# Calculated net spin moments per atom of crystals of three elements

For 12 crystals of three elements, the net spin moments per atom were calculated with LDA. The calculations were run in GPAW, and the results are collected in the table below. Before these calculations, all structures were relaxed with PBE. The mean atomic mass requires no calculation of the crystal. It is fixed by the composition.

```
crystal               mean atomic mass (u)  net moment per atom (μB)
Zr2TiAl (Heusler)                     64.3                      0.25
V6AuSi (Pm-3)                         66.3                      0.00
TiCo4Mo (P-6m2)                       63.3                      0.26
Co4GePb (P-6m2)                       85.9                      0.45
CsMnI3 (P6_3/mmc)                    113.7                      0.00
Co2NiRh (Pmm2)                        69.9                      1.17
TaVSe5 (I4mm)                         89.5                      0.00
VNiSi (half-Heusler)                  45.9                      0.29
MnPbSe2 (I4_1/amd)                   105.0                      0.00
CoNiSi2 (Pmm2)                        43.4                      0.00
NbRuO4 (Cmmm)                         43.0                      0.13
YZr2V (P3m1)                          80.6                      0.28
```

There is no discernible relation between the net spin moment per atom and the mean atomic mass in these data.